## Band gaps of crystals that contain hafnium from calculation

We calculate the band gaps of 9 crystals that contain hafnium with LDA, using FLEUR MaX-R8.1, and collect the results in the table below. Before these calculations, another method, PBE+D3(BJ), relaxed the structures. The formula alone fixes the mean atomic mass, so this column does not come from the calculations.

```
crystal           band gap (eV)  mean atomic mass (u)
HfPtSe4 (P2/m)            0.000                 114.9
Hf3SnSe8 (P-3m1)          0.000                 107.2
Hf2Se3S (P3m1)            0.170                 104.3
Hf2CS2 (I4/mmm)           0.000                  86.6
HfSn3Se5S3 (Pm)           0.000                  85.5
ZrHf3S8 (P2/m)            0.615                  73.6
Zr2HfSeS5 (P3m1)          0.276                  66.7
Hf2TiS6 (P-3m1)           0.151                  66.4
HfTiN2Cl2 (Pmm2)          0.875                  54.2
```

The 5 crystals that contain selenium have a mean band gap of 0.089 eV. The others average 0.410 eV. Sort the table by band gap, and the mean atomic mass mostly decreases along it. The tendency breaks for Hf2Se3S and HfSn3Se5S3. With 0.170 eV against 0.000 eV, the band gap of Hf2Se3S is larger, yet its mean atomic mass (104.3 u) is higher than that of HfSn3Se5S3 (85.5 u).